Films with (111) faces: surface energy and mean nearest-neighbour distance

The table below lists the surface energy and mean nearest-neighbour distance of 14 films with (111) faces, all calculated with CHGNet 0.3.0 in the chgnet package.

| crystal | crystal structure | film | surface energy (J/m²) | mean nearest-neighbour distance (Å) |
|---|---|---|---|---|
| MgAg3(111) | Cu3Au type | 9.6 Å | 0.37 | 2.90 |
| Ir(111) | fcc | 6.6 Å | 1.67 | 2.69 |
| Tb3Al(111) | Cu3Au type | 5.5 Å | 0.56 | 3.17 |
| Ni(111) | fcc | 16.0 Å | 1.72 | 2.47 |
| Co(111) | fcc | 10.0 Å | 1.34 | 2.43 |
| K2S(111) | antifluorite | 8.6 Å | 0.10 | 3.25 |
| Mo(111) | bcc | 10.0 Å | 2.40 | 2.61 |
| VPt3(111) | Cu3Au type | 6.7 Å | 0.88 | 2.69 |
| YSn3(111) | Cu3Au type | 10.7 Å | 0.33 | 3.19 |
| Ni3Pd(111) | Cu3Au type | 6.3 Å | 1.44 | 2.52 |
| Ti(111) | fcc | 4.7 Å | 0.64 | 2.77 |
| W(111) | bcc | 12.9 Å | 2.97 | 2.67 |
| Fe(111) | bcc | 7.3 Å | 1.73 | 2.38 |
| Pd3Sn(111) | Cu3Au type | 9.2 Å | 0.64 | 2.78 |

- On the whole, the surface energy and the mean nearest-neighbour distance move in opposite directions: where the surface energy is higher, the mean nearest-neighbour distance is usually smaller.
- The tendency does not hold everywhere. Compared with Co(111), W(111) has a higher surface energy (2.97 J/m² against 1.34 J/m²) but a larger mean nearest-neighbour distance (2.67 Å against 2.43 Å).
- Of all the crystals in the table, W(111) has the highest surface energy, at 2.97 J/m², and K2S(111) has the lowest, at 0.10 J/m².